### Crystals that contain indium: calculated c-axis Drude plasma energies

Calculations with r2SCAN in the unnamed plane-wave code provided the c-axis Drude plasma energies of 17 crystals that contain indium, which are listed in the table below. Unlike the other columns, the mean atomic mass is obtained from the formula rather than from the calculations.

```json
[
  {"crystal": "SrMg2InGe (I4mm)", "mean atomic mass (u)": 65, "c-axis Drude plasma energy (eV)": 2.6},
  {"crystal": "In2Ni3Cu (P-6m2)", "mean atomic mass (u)": 78, "c-axis Drude plasma energy (eV)": 5.1},
  {"crystal": "In2Ni3Ag (P6/mmm)", "mean atomic mass (u)": 86, "c-axis Drude plasma energy (eV)": 6.7},
  {"crystal": "Zr2TiIn (P4/mmm)", "mean atomic mass (u)": 86, "c-axis Drude plasma energy (eV)": 3.8},
  {"crystal": "In2SbN (R3m)", "mean atomic mass (u)": 91, "c-axis Drude plasma energy (eV)": 2.3},
  {"crystal": "TiIn2Ag (P3m1)", "mean atomic mass (u)": 96, "c-axis Drude plasma energy (eV)": 1.6},
  {"crystal": "In4NiCu (P4/mmm)", "mean atomic mass (u)": 97, "c-axis Drude plasma energy (eV)": 7.2},
  {"crystal": "InCuAg2 (I-4m2)", "mean atomic mass (u)": 99, "c-axis Drude plasma energy (eV)": 8.9},
  {"crystal": "InCuAg2 (P-6m2)", "mean atomic mass (u)": 99, "c-axis Drude plasma energy (eV)": 8.1},
  {"crystal": "In2Pd (P4/mmm)", "mean atomic mass (u)": 112, "c-axis Drude plasma energy (eV)": 7.5},
  {"crystal": "In4AgAu (P4/mmm)", "mean atomic mass (u)": 127, "c-axis Drude plasma energy (eV)": 7.5},
  {"crystal": "InAuPdSn (P3m1)", "mean atomic mass (u)": 134, "c-axis Drude plasma energy (eV)": 5.9},
  {"crystal": "InCuAu2 (P-6m2)", "mean atomic mass (u)": 143, "c-axis Drude plasma energy (eV)": 7.2},
  {"crystal": "In2Au2Pd (P-3m1)", "mean atomic mass (u)": 146, "c-axis Drude plasma energy (eV)": 7.7},
  {"crystal": "In2Au2Sn (P-3m1)", "mean atomic mass (u)": 148, "c-axis Drude plasma energy (eV)": 7.6},
  {"crystal": "InAu2Pd (I-4m2)", "mean atomic mass (u)": 154, "c-axis Drude plasma energy (eV)": 8.4},
  {"crystal": "InAu3 (I4/mmm)", "mean atomic mass (u)": 176, "c-axis Drude plasma energy (eV)": 7.7}
]
```

The table shows a tendency for the mean atomic mass to be higher in crystals whose c-axis Drude plasma energy is higher. The comparison of InCuAg2 (I-4m2) with In2Au2Sn departs from the trend: the c-axis Drude plasma energy is 8.9 eV for InCuAg2 (I-4m2) and 7.6 eV for In2Au2Sn, but the mean atomic mass is 99 u and 148 u, so InCuAg2 (I-4m2) has the lower value.

The 7 crystals that contain gold have a mean c-axis Drude plasma energy of 7.4 eV, while the others average 5.4 eV. Among these crystals, InCuAg2 (I-4m2) has the highest c-axis Drude plasma energy, at 8.9 eV, and TiIn2Ag the lowest, at 1.6 eV.